# Calculated outward shift of the neighbours, maximum shift of a host atom and density of states near the Fermi level of point defects in crystals that contain nickel

Below are 12 point defects in crystals that contain nickel. Their outward shift of the neighbours, maximum shift of a host atom and density of states near the Fermi level were computed at the PBE level with VASP 6.6.1.

| crystal | crystal structure | defect | mean outward shift of neighbours (Å) | max. shift of a host atom (Å) | DOS within 0.4 eV of the Fermi level (states/eV per atom) |
|---|---|---|---|---|---|
| NiSi2 | fluorite | Ni-on-Si antisite, cell of 24 atoms | 0.10 | 0.119 | 0.334 |
| Ni2RuMo3Si3 | P3m1 | Ru-on-Ni antisite (next to 5 Mo and 3 Si), cell of 36 atoms | 0.08 | 0.183 | 0.458 |
| Al4NiRhRu2 | R-3m | Al-on-Ru antisite, cell of 32 atoms | 0.02 | 0.193 | 0.306 |
| Al2NiRu | P4/mmm | Ru-on-Ni antisite, cell of 32 atoms | 0.01 | 0.080 | 0.425 |
| Ni2P | P-62m | Ni vacancy (11-fold site), cell of 26 atoms | 0.01 | 0.070 | 0.547 |
| Ni2B | I4/mcm | B vacancy, cell of 23 atoms | 0.00 | 0.037 | 0.746 |
| NiIrSi2 | Pmn2_1 | Si vacancy (site 2 of 2), cell of 31 atoms | −0.02 | 0.121 | 0.322 |
| Ni2Pt | CdI2 type | Ni vacancy, cell of 26 atoms | −0.02 | 0.049 | 1.445 |
| Ni3Pt | Cu3Au type | Ni vacancy, cell of 31 atoms | −0.02 | 0.039 | 1.540 |
| NiPd | R-3m | Pd vacancy, cell of 31 atoms | −0.06 | 0.069 | 1.492 |
| Li2Mg4NiPt | R-3m | Pt-on-Mg antisite (next to 4 Li, 1 Ni and 3 Pt), cell of 32 atoms | −0.07 | 0.263 | 0.412 |
| NiRuSi4 | P4/mmm | Ni vacancy, cell of 23 atoms | −0.07 | 0.069 | 0.396 |

Compare any two crystals in the table. In most cases, the one with the higher density of states near the Fermi level has the smaller maximum shift of a host atom. An exception to the trend: the Ru-on-Ni antisite in Ni2RuMo3Si3 has a higher density of states near the Fermi level than the Ni vacancy in NiRuSi4 (0.458 states/eV per atom against 0.396 states/eV per atom), but a larger maximum shift of a host atom (0.183 Å against 0.069 Å). Of all the crystals, the Pt-on-Mg antisite in Li2Mg4NiPt has the largest maximum shift of a host atom, with 0.263 Å. At the other end stands the B vacancy in Ni2B, with 0.037 Å.